Calculated values of density and mean nearest-neighbour distance for 15 crystals of two elements are given below. All runs used WC in SIESTA.

```
crystal	density (g/cm³)	mean nearest-neighbour distance (Å)
InS (Pnnm)	5.3	2.547
Ti3Cu (Pm-3n)	5.7	2.541
YN (P6_3/mmc)	5.1	2.306
MgB2 (P6/mmm)	2.6	2.023
HgS (P6_3mc)	7.4	2.565
NaS (CsCl type)	2.4	2.921
InAu (CsCl type)	12.7	2.979
CaGa5 (F-43m)	5.4	2.911
WSi2 (P6/mmm)	9.5	2.526
Ta2O5 (Pmmn)	7.6	1.928
LiPt (WC type)	12.4	2.630
BiSb6 (C2/m)	7.4	3.091
Ni3Ru (Cu3Au type)	10.3	2.511
CoGe2 (I4/mmm)	8.0	2.560
ZnSe (wurtzite)	5.2	2.461
```

The density was highest for InAu (12.7 g/cm³) and lowest for NaS (2.4 g/cm³). No clear relation between the density and the mean nearest-neighbour distance was seen in this table.